**Band gap and maximum atomic spin moment across crystals of three elements**

This page collects 10 crystals of three elements together with their band gap and maximum atomic spin moment, which we calculated with rSCAN using VASP. The geometries were taken from an earlier relaxation with r2SCAN. The mean atomic mass is included for reference and is fixed by the formula, not by any calculation.

```
crystal   structure  band gap (eV)  mean atomic mass (u)  max. spin moment of an atom (μB)
Li6VCl8       Fm-3m            2.5                 25.08                             2.643
Ti3VO8         Cmmm            0.2                 26.88                             0.967
Fe3SO6           R3            0.0                 29.56                             3.832
VMoO5          P4/n            0.6                 32.41                             0.962
Nb3VO8         Pmmm            0.0                 38.14                             2.006
Sr3Ru2O7     I4/mmm            0.0                 48.08                             1.450
Li6VBr8       Fm-3m            2.3                 48.79                             2.661
HfVO4        Pmc2_1            0.2                 48.90                             1.042
CsNiCl3    P6_3/mmc            2.2                 59.59                             1.570
Mn2Ni5Pt     P4/mmm            0.0                 74.80                             3.710
```

In this table the mean atomic mass and the band gap show no clear relation to each other. Splitting the table helps here: the 6 crystals that contain oxygen reach a mean band gap of 0.2 eV, and the remaining ones 1.8 eV. A similar mean atomic mass does not guarantee a similar band gap, as Sr3Ru2O7 and Li6VBr8 show. Their mean atomic mass values are 48.08 u and 48.79 u, but their band gap values are 0.0 eV and 2.3 eV.